The table below lists the distance to the site's neighbours and change in volume per atom of 8 point defects in crystals that contain carbon, as calculated with r2SCAN+rVV10 in VASP.

| crystal | crystal structure | defect | mean distance to neighbours (Å) | change in volume (%) |
|---|---|---|---|---|
| Zr2CN | P4/mmm | 16.7% Hf | 2.3262 | −0.865 |
| Sr2Sc2As2C | P-6m2 | Ag-doped, cell of 28 atoms | 2.8560 | −3.781 |
| HfC | rock salt | 12.5% F | 2.4128 | 0.456 |
| C | P6_3/mmc | 6.25% Co | 1.6451 | 6.988 |
| Zr2HfCN2 | P-3m1 | B-doped, cell of 24 atoms | 2.3146 | 1.019 |
| Si3C | P-4m2 | As-doped, +1.2% biaxial strain in the (001) plane, cell of 32 atoms | 2.3304 | −0.216 |
| Ti6AlGaC2 | P4/mmm | 16.7% Mg | 2.1031 | 1.434 |
| TiSi6C7 | R3m | 5.56% Al | 1.9913 | 0.809 |

On the whole, a larger change in volume per atom is accompanied by a smaller distance to the site's neighbours, though some exceptions occur. The trend does not hold for HfC with 12.5% F and Zr2CN with 16.7% Hf: although HfC with 12.5% F has the larger change in volume per atom of the two (0.456 % against −0.865 %), its distance to the site's neighbours of 2.4128 Å is larger than the 2.3262 Å of Zr2CN with 16.7% Hf.